## Computed band gap and formation energy in crystals of space group Fmm2 that contain antimony

The table below lists the band gap and formation energy of 7 crystals of space group Fmm2 that contain antimony, all calculated with r2SCAN in GPAW.

\begin{tabular}{lrr}
\hline
crystal & band gap (eV) & formation energy (eV/atom) \\
\hline
Au12Sn3Sb & 0.0 & 0.0094 \\
Al8SbAs4PN2 & 0.8 & -0.5456 \\
In3Au12Sb & 0.0 & -0.0959 \\
Ga4GeSb2Te & 0.4 & -0.2271 \\
Al2GaInSb2As2 & 0.6 & -0.3585 \\
Au12Pb3Sb & 0.0 & -0.0092 \\
Au12Bi3Sb & 0.0 & 0.0541 \\
\hline
\end{tabular}

Among these crystals, Au12Bi3Sb has the highest formation energy, at 0.0541 eV/atom, while Al8SbAs4PN2 has the lowest, at -0.5456 eV/atom. Crystals with a larger band gap tend to have a lower formation energy. The 4 crystals that contain gold have a mean formation energy of -0.0104 eV/atom, compared with -0.3771 eV/atom for the rest.